Computed volume per atom and density of crystals of space group Pm that contain oxygen

We report volume per atom and density of 6 crystals of space group Pm that contain oxygen, all computed with SevenNet-l3i5 using SevenNet.

| crystal | volume per atom (Å³) | density (g/cm³) |
|---|---|---|
| ZrHf2TiO8 | 11.55 | 7.48 |
| MgZn3O4 | 12.37 | 4.77 |
| Ta3NbO10 | 14.22 | 6.64 |
| MgCd3O4 | 15.80 | 5.59 |
| Sr2VSbO6 | 16.24 | 4.54 |
| MgHg3O4 | 16.80 | 8.53 |

The density appears unrelated to the volume per atom within this set. Mean atomic mass over volume per atom gives the density. In u and Å³, a factor of 1.6605 converts it to g/cm³. Replacing one element by its heavier group neighbours raises the volume per atom each time: MgZn3O4 12.37 Å³, MgCd3O4 15.80 Å³, MgHg3O4 16.80 Å³.